## Calculated density of states near the Fermi level and Fermi velocity of elemental crystals

We calculated the density of states near the Fermi level and Fermi velocity of 13 elemental crystals with WC, using FLEUR MaX-R8.1, and the results are listed below. We did not relax the structures with the same method. They had already been relaxed with PBE.

```
crystal     DOS within 0.2 eV of the Fermi level (states/eV per atom)  mean Fermi velocity (×10⁵ m/s)
Ag (C2/m)                                                         0.3                            13.9
Zn (hcp)                                                          0.2                            13.8
Sn (Pm-3m)                                                        0.6                            13.3
Cu (fcc)                                                          0.3                            10.7
Na (hcp)                                                          0.5                            10.2
Li (fcc)                                                          0.5                             8.0
K (hcp)                                                           0.8                             7.9
Ir (fcc)                                                          1.0                             7.6
Rb (hcp)                                                          0.9                             6.9
Ir (hcp)                                                          1.2                             5.2
Pt (fcc)                                                          1.9                             4.1
Fe (bcc)                                                          1.0                             4.0
Co (bcc)                                                          1.5                             3.2
```

The density of states near the Fermi level ranges from 0.2 states/eV per atom for Zn up to 1.9 states/eV per atom for Pt. On the whole, a higher density of states near the Fermi level goes with a lower Fermi velocity in this table. Expect some exceptions. The tendency does not hold for Sn and Na. The density of states near the Fermi level of Sn is 0.6 states/eV per atom and that of Na is 0.5 states/eV per atom, but the Fermi velocity of Sn (13.3 ×10⁵ m/s) is higher than that of Na (10.2 ×10⁵ m/s).